**Minimum direct gaps for a set of crystals that contain barium**

The table lists the minimum direct gaps of 17 crystals that contain barium, calculated with MS2 in GPAW 26.7.0. All structures were first relaxed with PBE, a method other than the one used here. The column for mean atomic mass is derived from the formula, not from the calculations.

```
crystal           structure  minimum direct gap (eV)  mean atomic mass (u)
BaCd2As2              P-3m1                      0.4                102.40
BaCu2PI                I4mm                      0.8                 84.46
BaCu2PBr               I4mm                      0.8                 75.06
BaCd2P2               P-3m1                      1.0                 84.82
BaSc2Si2               P4mm                      1.0                 56.68
Ba2TiPbO6            P4/mmm                      1.3                 62.57
Ba2TiPbO6              Amm2                      1.4                 62.57
BaSrTeO              P4/mmm                      1.5                 92.14
BaSrSeO              P4/mmm                      2.0                 79.98
Ba2HfTiO6            P4/mmm                      2.7                 59.70
Ba2HfTiO6             Fm-3m                      2.7                 59.70
BaCaTi2O6              Imm2                      2.8                 36.91
Ba2CaWO6               I4/m                      3.1                 59.46
Ba2TiSnO6             Fm-3m                      3.1                 53.72
BaTiO3                 Amm2                      3.3                 46.64
Ba2ClOF                Cmme                      3.5                 69.02
BaZrO3     cubic perovskite                      3.7                 55.31
```

Across the table, the minimum direct gap spans from 0.4 eV for BaCd2As2 up to 3.7 eV for BaZrO3. On the whole, the mean atomic mass and the minimum direct gap move in opposite directions, with a higher mean atomic mass mostly matching a smaller minimum direct gap.

Ba2ClOF and BaSc2Si2 run against this tendency. Ba2ClOF has the higher mean atomic mass of the two (69.02 u against 56.68 u), yet its minimum direct gap is larger (3.5 eV against 1.0 eV). Another counterexample is BaSrTeO. Although its mean atomic mass (92.14 u) is higher than that of BaCu2PBr (75.06 u), its minimum direct gap (1.5 eV) is larger than that of BaCu2PBr (0.8 eV). Separating the 12 crystals that contain oxygen from the rest gives mean minimum direct gap values of 2.6 eV and 0.8 eV, respectively.